For 11 films that contain silicon I ran LDA calculations in CP2K 2026.2. The table gives the resulting surface energy, work function and mean nearest-neighbour distance.

| crystal | crystal structure | film | surface energy (J/m²) | work function (eV) | mean nearest-neighbour distance (Å) |
|---|---|---|---|---|---|
| CoSi2(110) | fluorite | 7.5 Å | 2.1 | 5.19 | 2.2729 |
| CoNi2Si6(100) | Immm | 5.7 Å | 1.9 | 5.06 | 2.2766 |
| NiSi(110) | Pmmn | 8.8 Å | 1.3 | 4.93 | 2.2718 |
| CoNi3Si2(010) | P2_1/m | 3.7 Å | 2.7 | 4.92 | 2.2866 |
| CoNiSi4(110) | I4_1/amd | 3.8 Å | 1.9 | 4.85 | 2.2630 |
| Si2Sn(110) | I4_1/amd | 8.7 Å | 1.2 | 4.82 | 2.4633 |
| TiSi2(100) | Cmcm | 5.3 Å | 2.5 | 4.61 | 2.4731 |
| NiSi2(111) | fluorite | 9.4 Å | 1.3 | 4.55 | 2.2829 |
| TiMoSi4(110) | F222 | 8.1 Å | 2.7 | 4.52 | 2.4594 |
| ZrTiSi3Ge(100) | C2 | 4.3 Å | 1.7 | 4.27 | 2.4735 |
| TiSi(100) | Cmmm | 7.3 Å | 1.9 | 4.11 | 2.5911 |

The surface energy does not track the work function here, as far as I can see.